**Computed mean nearest-neighbour distance and surface energy for films with (001) faces that contain tungsten**

Below, 9 films with (001) faces that contain tungsten are listed together with their mean nearest-neighbour distance and surface energy. All values were computed in the unnamed code with r2SCAN.

| crystal | crystal structure | film | mean nearest-neighbour distance (Å) | surface energy (J/m²) |
|---|---|---|---|---|
| TiW(001) | P2_1/m | 20.5 Å | 2.665 | 2.494 |
| TiWO4(001) | P-42_1m | 11.6 Å | 1.915 | 1.698 |
| WMo(001) | Imma | 4.5 Å | 2.572 | 3.107 |
| W(001) | bcc | 9.5 Å | 2.660 | 4.359 |
| WMo2Si6(001) | C222 | 19.7 Å | 2.521 | 2.046 |
| WGe(001) | P2_13 | 5.0 Å | 2.539 | 1.581 |
| CuWO4(001) | P2/c | 5.0 Å | 1.794 | 0.768 |
| W2MoSi6(001) | C2/m | 17.9 Å | 2.551 | 2.937 |
| In2WO6(001) | P4_2/mnm | 19.3 Å | 1.964 | 1.387 |

A larger mean nearest-neighbour distance is, for most entries, accompanied by a higher surface energy. TiW(001) and WMo(001) run counter to this tendency. With 2.665 Å, TiW(001) has a larger mean nearest-neighbour distance than WMo(001) with 2.572 Å, but a lower surface energy: 2.494 J/m² compared with 3.107 J/m². TiW(001) and W(001) have nearly the same mean nearest-neighbour distance (2.665 Å and 2.660 Å) but clearly different surface energies (2.494 J/m² and 4.359 J/m²).